This table gives calculated shear modulus, Fermi velocity and bulk modulus for 6 crystals that contain aluminium. The calculations used PBE and were run in Quantum ESPRESSO 7.5.

```
crystal     structure  shear modulus (GPa)  mean Fermi velocity (×10⁵ m/s)  bulk modulus (GPa)
Al3Rh      Cu3Au type                 44.3                            5.92                 137
TiAl           P4/mmm                 69.4                            3.66                 114
Al3Ni      Cu3Au type                 35.1                            7.18                 116
Al2Au    antifluorite                 37.9                           10.94                 104
Al2CuAg          P2/m                 29.9                            8.90                  99
Al2CuAu          P2/m                 27.5                            9.26                 106
```

Values of the Fermi velocity extend from 10.94 ×10⁵ m/s in the case of Al2Au to 3.66 ×10⁵ m/s in the case of TiAl. Crystals with a higher bulk modulus generally have a lower Fermi velocity. Against this tendency, the Fermi velocity of Al3Rh is higher than that of TiAl, 5.92 ×10⁵ m/s as opposed to 3.66 ×10⁵ m/s, even though Al3Rh has the higher bulk modulus of the two (137 GPa as opposed to 114 GPa).